### Computed values for crystals of two elements: elastic constant C44 and shear modulus

We look at 17 crystals of two elements in this table. The columns hold the elastic constant C44 and shear modulus. Every value was calculated with GPAW using PBE+D3.

```
crystal,structure,C44 (GPa),shear modulus (GPa)
LiBr,zinc blende,10,6.6
HgSe,zinc blende,18,11.4
CdSe,wurtzite,12,13.4
BaHg,CsCl type,18,14.8
InS,rock salt,16,15.3
LiHg,CsCl type,27,17.2
InSb,wurtzite,16,20.1
CaHg,CsCl type,29,23.3
Mg2Sn,antifluorite,27,24.2
AlSb,wurtzite,23,29.2
GaSb,wurtzite,24,29.3
LaSn3,Cu3Au type,39,31.1
AlAs,wurtzite,31,38.8
Mg2Ge,antifluorite,45,44.6
Mg2Si,antifluorite,48,47.9
SrO,rock salt,53,57.7
MgO,rock salt,145,128.5
```

In this set, MgO has the highest elastic constant C44: 145 GPa. LiBr lies at the other end, with 10 GPa. A rough rule holds in this set. A higher shear modulus tends to come with a higher elastic constant C44. Treat it as a tendency only.

The trend does not hold for every pair. Compare GaSb with CaHg. The shear modulus of GaSb is 29.3 GPa, that of CaHg is 23.3 GPa. But the elastic constant C44 of GaSb is lower, at 24 GPa against 29 GPa. Split the table in two. The 3 crystals that have the rock-salt structure have a mean elastic constant C44 of 71 GPa. The others have a mean of 26 GPa. Now follow one group of the periodic table: AlSb 23 GPa, GaSb 24 GPa, InSb 16 GPa. Only one element changes, moving down the group. The elastic constant C44 does not rise or fall all the way.